# A table of indium-doped crystals with their change in volume per atom and substitution energy

We calculated the change in volume per atom and substitution energy of 17 indium-doped crystals with SevenNet-0 in SevenNet 0.13.0, and the table collects the results.

```
crystal    crystal structure                      defect  change in volume (%)  substitution energy (eV)
MnPt3             Cu3Au type  In-doped, cell of 32 atoms                  1.03                     -0.06
Zr2AlN              P6_3/mmc  In-doped, cell of 32 atoms                  0.72                     -0.01
Nb2SnC              P6_3/mmc  In-doped, cell of 32 atoms                  0.02                      0.00
CaHg               CsCl type  In-doped, cell of 32 atoms                  0.40                      0.15
Ir5Sn7                  I4mm  In-doped, cell of 36 atoms                 -0.15                      0.23
LaAl3Au                 I4mm  In-doped, cell of 25 atoms                  1.43                      0.37
ZnCr2S4               spinel  In-doped, cell of 28 atoms                  2.65                      0.50
TiAl                  P4/mmm  In-doped, cell of 32 atoms                  1.29                      0.59
Si3Ge2                  R-3m  In-doped, cell of 30 atoms                  1.47                      0.66
TiTaAl6                 Cmmm  In-doped, cell of 32 atoms                  1.42                      0.88
Co2NiSi6               P-3m1  In-doped, cell of 36 atoms                  1.93                      0.93
SiC                     Imm2  In-doped, cell of 30 atoms                  3.17                      1.36
ZnSiN2                Pna2_1  In-doped, cell of 32 atoms                  2.72                      1.49
Mg2Hf3O8              P6_3mc  In-doped, cell of 26 atoms                  4.13                      3.62
Si3N4                  I-43d  In-doped, cell of 28 atoms                  4.96                      4.40
TiRuO4                  Cmmm  In-doped, cell of 24 atoms                  3.02                      4.95
Na2CdSiO4             C222_1  In-doped, cell of 32 atoms                  4.33                      6.69
```

A higher substitution energy tends to go with a larger change in volume per atom in this table. The tendency does not hold for In-doped Ir5Sn7 and In-doped MnPt3. Although In-doped Ir5Sn7 has the higher substitution energy, 0.23 eV compared with -0.06 eV, its change in volume per atom of -0.15 % is smaller than the 1.03 % of In-doped MnPt3.

In-doped Na2CdSiO4 has the highest substitution energy in the table, 6.69 eV, and In-doped MnPt3 the lowest, -0.06 eV. Of the crystals listed, 3 contain oxygen. Their mean substitution energy is 5.09 eV, compared with 0.82 eV for the others.